Calculated density, volume per atom and band gap of crystals that contain selenium

This table collects calculated density, volume per atom and band gap for 9 crystals that contain selenium, obtained with PBEsol+D3(BJ) in SIESTA 5.4.2.

```
crystal               density (g/cm³)  volume per atom (Å³)  band gap (eV)
Zn2SeS (Ima2)                   4.837                  20.8            1.7
KNaSe (half-Heusler)            2.596                  30.1            2.3
Ga2SeS (P-6m2)                  4.742                  21.9            1.1
Cd2SeS (P-6m2)                  6.716                  20.8            0.3
Cd4Te3Se (Cm)                   5.904                  32.0            0.6
CaSe (rock salt)                4.053                  24.4            2.0
MgCdSe2 (P3m1)                  4.636                  26.4            1.5
In2SeS (Cm)                     5.340                  26.5            0.5
Mg2Hg2SeS3 (Fmm2)               5.289                  24.5            1.2
```

A mean volume per atom of 22.9 Å³ holds for the 5 crystals that contain sulfur, and a mean of 28.2 Å³ for all others. Across the table, knowing the density of a crystal says little about its volume per atom. The density of a crystal is its mean atomic mass divided by its volume per atom, converted from u/Å³ to g/cm³ by a factor of 1.6605.